Calculated band gaps of crystals that contain germanium

The table lists the band gaps of 9 crystals that contain germanium, calculated with HSE06@PBE in GPAW. Before these calculations, all structures had been relaxed with r2SCAN. The mean atomic mass is not a calculated result. It follows from the chemical formula.

| crystal | structure | mean atomic mass (u) | band gap (eV) |
|---|---|---|---|
| Si3GeO8 | P-4m2 | 23.7 | 6.8 |
| HfSi2GeO8 | P3m1 | 36.3 | 6.0 |
| Na2GeO3 | Cmc2_1 | 27.8 | 4.9 |
| Si2GeSnO8 | Pmmm | 31.3 | 4.4 |
| Hf3Ge3N8 | P-6 | 61.8 | 2.9 |
| GeSn5N8 | F-43m | 55.6 | 1.5 |
| Si3Ge | Pmma | 39.2 | 1.0 |
| SiGe4 | C2/m | 63.7 | 0.9 |
| GeSnTe2 | Fd-3m | 111.6 | 0.5 |

Sorting by band gap shows a tendency: a larger band gap is usually paired with a lower mean atomic mass. The tendency does not hold for Hf3Ge3N8 and Si3Ge. Although Hf3Ge3N8 has the larger band gap, 2.9 eV against 1.0 eV, its mean atomic mass of 61.8 u is higher than the 39.2 u of Si3Ge. The extremes of band gap are 6.8 eV for Si3GeO8 and 0.5 eV for GeSnTe2. Mean band gap: 5.5 eV for the 4 crystals that contain oxygen, 1.4 eV for the rest.